The table lists the density of states near the Fermi level and mean nearest-neighbour distance of 19 crystals of space group P4/mmm, calculated with PBEsol in SIESTA.

```
crystal        DOS within 0.2 eV of the Fermi level (states/eV per atom)  mean nearest-neighbour distance (Å)
NaSc2AgTe2Se2                                                      0.263                                2.824
CdPbTeS                                                            0.139                                2.909
TiAl2W                                                             0.668                                2.735
ZnPd                                                               0.206                                2.627
VMo7                                                               0.577                                2.694
Sc2InBN4                                                           0.107                                1.852
NbCo2Ru                                                            1.029                                2.606
NaSnHBr2                                                           0.166                                2.666
BaTi2SnS6                                                          0.302                                2.552
ZnCr6GeC2                                                          1.012                                2.056
CoNiSi4                                                            0.181                                2.308
In2Rh                                                              0.493                                2.744
Li5MoAs2N                                                          0.379                                2.225
ZnRu2Ge                                                            1.022                                2.574
Na2Mg3P2S                                                          0.192                                2.632
Ti2CoMo                                                            0.984                                2.620
Sr2TaBiO6                                                          0.092                                2.226
ZnCo6GeC2                                                          0.629                                1.987
NbAg                                                               0.914                                2.750
```

CdPbTeS has the largest mean nearest-neighbour distance in the table, 2.909 Å, and Sc2InBN4 has the smallest mean nearest-neighbour distance, 1.852 Å. No clear trend links the density of states near the Fermi level to the mean nearest-neighbour distance across these crystals. Similar densities of states near the Fermi level do not guarantee similar mean nearest-neighbour distances: ZnCr6GeC2 has 1.012 states/eV per atom and 2.056 Å, ZnRu2Ge has 1.022 states/eV per atom and 2.574 Å.